**Crystals that contain lanthanum: effective hole mass and mean nearest-neighbour distance**

Below are the effective hole mass and mean nearest-neighbour distance of 10 crystals that contain lanthanum. All values were calculated with PBEsol using CP2K 2026.2.

| crystal | structure | hole mass (mₑ) | mean nearest-neighbour distance (Å) |
|---|---|---|---|
| LaY3Ta2Nb2O16 | C2 | 1.918 | 1.96 |
| La3YTa2Nb2O16 | C2 | 2.012 | 1.97 |
| LaScAl2O6 | Imm2 | 1.075 | 1.97 |
| LaMnFeIr2As12 | P-1 | 0.131 | 2.42 |
| La3GeN3O2 | Fmm2 | 0.986 | 2.15 |
| La2SnPbO6 | R-3 | 1.887 | 2.21 |
| NaLaTiO4 | I4mm | 0.953 | 2.07 |
| LaCeCl6 | P-6 | 1.739 | 2.91 |
| LaZr2CuO6 | P4/mmm | 3.028 | 2.20 |
| La2YAlO6 | R-3 | 1.425 | 2.06 |

LaCeCl6 comes out on top for mean nearest-neighbour distance with 2.91 Å, while LaY3Ta2Nb2O16 sits at the bottom with 1.96 Å. Put side by side, the effective hole mass and mean nearest-neighbour distance values show no clear pattern.